**Calculated volume per atom and density for crystals that contain hafnium**

Calculated values of the volume per atom and density for 9 crystals that contain hafnium are collected in the table. The calculations used PBEsol in VASP. Unlike the other columns, the mean atomic mass is not calculated but taken from the formula.

| crystal | volume per atom (Å³) | density (g/cm³) | mean atomic mass (u) |
|---|---|---|---|
| HfC (Pm) | 12.9 | 12.2 | 95 |
| Hf2Si3 (P1) | 18.4 | 8.0 | 88 |
| LiHfSe2 (P-3m1) | 19.1 | 7.5 | 86 |
| HfS2 (CdI2 type) | 22.0 | 6.1 | 81 |
| HfO2 (P2_1/c) | 11.3 | 10.3 | 70 |
| HfO2 (R3m) | 13.9 | 8.4 | 70 |
| Ba4ZrHf3O12 (C2/m) | 14.4 | 7.9 | 68 |
| La2Hf2O7 (Fd-3m) | 13.8 | 8.1 | 68 |
| Ba4Zr3HfO12 (Pm) | 14.6 | 6.8 | 60 |

- In most cases, a crystal with a higher density has a smaller volume per atom.
- The tendency does not hold for HfC and HfO2 (P2_1/c): HfC has the higher density, 12.2 g/cm³ against 10.3 g/cm³, but a larger volume per atom, 12.9 Å³ against 11.3 Å³.
- The mean atomic mass of HfC is 95 u, compared with 70 u for HfO2 (P2_1/c). That is why HfC ends up denser even with its larger volume per atom, because density is simply mean atomic mass divided by volume per atom.